Calculated band gap, density and volume per atom for crystals of space group I4_1/amd that contain oxygen

The band gap, density and volume per atom of 12 crystals of space group I4_1/amd that contain oxygen follow. They were calculated with VASP, using PBEsol. The mean atomic mass is not a calculated result. It follows from the formula.

```
crystal  band gap (eV)  density (g/cm³)  volume per atom (Å³)  mean atomic mass (u)
BaWO4            4.450            5.625                 18.95                 64.19
TaAlO4           3.769            7.099                 10.60                 45.32
NaLaO2           3.098            4.987                 16.14                 48.47
ScVO4            2.579            3.798                 11.65                 26.65
BiVO4            2.503            6.290                 14.25                 53.99
CrCdO4           2.072            4.885                 12.94                 38.07
AuO2             0.000            9.285                 13.65                 76.32
MoO2             0.000            5.569                 12.72                 42.65
Fe2NO5           0.000            4.330                  9.86                 25.71
Fe2PO5           0.000            4.177                 11.06                 27.83
Fe2AsO5          0.000            4.588                 12.06                 33.33
Fe2SbO5          0.000            4.864                 13.38                 39.18
```

The volume per atom ranges from 9.86 Å³ for Fe2NO5 to 18.95 Å³ for BaWO4. As a rule, the volume per atom is larger where the mean atomic mass is higher. The rule is not strict. Not every pair fits. For TaAlO4 the mean atomic mass is 45.32 u and the volume per atom is 10.60 Å³. For CrCdO4 they are 38.07 u and 12.94 Å³. The volume per atom of TaAlO4 is smaller, although its mean atomic mass is higher. One element moves down its group in the series Fe2NO5 9.86 Å³, Fe2PO5 11.06 Å³, Fe2AsO5 12.06 Å³, Fe2SbO5 13.38 Å³. The volume per atom increases at every step. For the 4 crystals that contain iron, the volume per atom averages 11.59 Å³. The remaining crystals average 13.86 Å³.